Calculated ionisation energy, electron affinity and minimum direct gap for 9 films with (010) faces (HSE06@PBE, GPAW). All crystal structures had first been relaxed with PBE.

| crystal | crystal structure | film | ionisation energy (eV) | electron affinity (eV) | minimum direct gap (eV) |
|---|---|---|---|---|---|
| HfO2(010) | P2_1/c | 7.8 Å | 5.003 | 1.6 | 3.4 |
| GaAlSb2(010) | Cm | 8.8 Å | 4.986 | 3.7 | 1.6 |
| BiSeCl(010) | Pnma | 4.2 Å | 6.418 | 3.2 | 3.2 |
| BaSeS(010) | Cc | 9.8 Å | 4.971 | 2.8 | 2.2 |
| LiSbSe2(010) | P2_1/m | 8.6 Å | 5.388 | 4.4 | 1.0 |
| TeO2(010) | P2_12_12_1 | 7.7 Å | 6.825 | 2.5 | 4.5 |
| AlGaInAs3(010) | Cm | 4.2 Å | 5.725 | 3.3 | 2.5 |
| Ga3AlN4(010) | Cm | 8.0 Å | 6.619 | 3.6 | 3.1 |
| Li2AlGaO4(010) | C2/m | 7.2 Å | 7.161 | 2.9 | 4.2 |

Of all entries, Li2AlGaO4(010) shows the highest ionisation energy (7.161 eV) and BaSeS(010) the lowest (4.971 eV). The ionisation energy broadly follows the minimum direct gap: a larger minimum direct gap usually comes with a higher ionisation energy. Compare HfO2(010) with AlGaInAs3(010): HfO2(010) has the larger minimum direct gap (3.4 eV against 2.5 eV) but the lower ionisation energy (5.003 eV against 5.725 eV).